### Results for point defects in crystals that contain sulfur, distance to the site's neighbours and change in volume per atom

Below are distance to the site's neighbours and change in volume per atom for 17 point defects in crystals that contain sulfur. Every value comes from LDA calculations done in CP2K.

| crystal | crystal structure | defect | mean distance to neighbours (Å) | change in volume (%) |
|---|---|---|---|---|
| Pb2SeS | P4/mmm | 10% As | 2.91 | -0.291 |
| ZrSeS | C2/m | P-doped, cell of 36 atoms | 2.53 | -0.837 |
| Cd3HgTe3S | P3m1 | 16.7% P | 2.55 | -4.206 |
| GeSn4Se5S5 | P3m1 | 25% Bi | 2.81 | 0.958 |
| Sn3SeS5 | P3m1 | 5% Cl | 2.74 | 1.193 |
| MoS2 | P6_3/mmc | 25% I | 2.83 | 11.341 |
| Bi2S2O | P4/nmm | 5% Sb | 2.19 | -0.330 |
| HgS | zinc blende | Br-doped, cell of 32 atoms | 2.89 | 2.327 |
| Bi2Te2S | R-3m | 25% Si | 2.92 | -2.073 |
| Mo6SnS8 | R-3 | 6.25% Se | 2.49 | 0.687 |
| Pb4TeS3 | Amm2 | Br-doped, cell of 32 atoms | 3.11 | -0.605 |
| ZrSn4Se2S8 | P3m1 | 8.33% Bi | 2.75 | 0.974 |
| In3SbSe4S2 | Cm | 8.33% As | 2.70 | -1.302 |
| Mg2Zn2SeS3 | P3m1 | 16.7% Sb, +1.6% biaxial strain in the (0001) plane | 2.67 | 3.995 |
| Cu2HgGeS4 | I-42m | Zn-doped, cell of 32 atoms | 2.35 | -1.654 |
| MgPbSeS | P-6m2 | 25% Al, +1.6% biaxial strain in the (0001) plane | 2.72 | 1.354 |
| Bi3Te2S | P-3m1 | Sn-doped, cell of 36 atoms | 3.09 | -0.362 |

Looking down the change in volume per atom column, the values run from -4.206 % for Cd3HgTe3S with 16.7% P to 11.341 % for MoS2 with 25% I. For this set, change in volume per atom shows no obvious dependence on distance to the site's neighbours. Those that contain tellurium, 4 in number, average a change in volume per atom of -1.812 %. For the other crystals the mean is 1.417 %. Similar distance to the site's neighbours does not mean similar change in volume per atom here. GeSn4Se5S5 with 25% Bi (2.81 Å) and MoS2 with 25% I (2.83 Å) reach 0.958 % and 11.341 % respectively.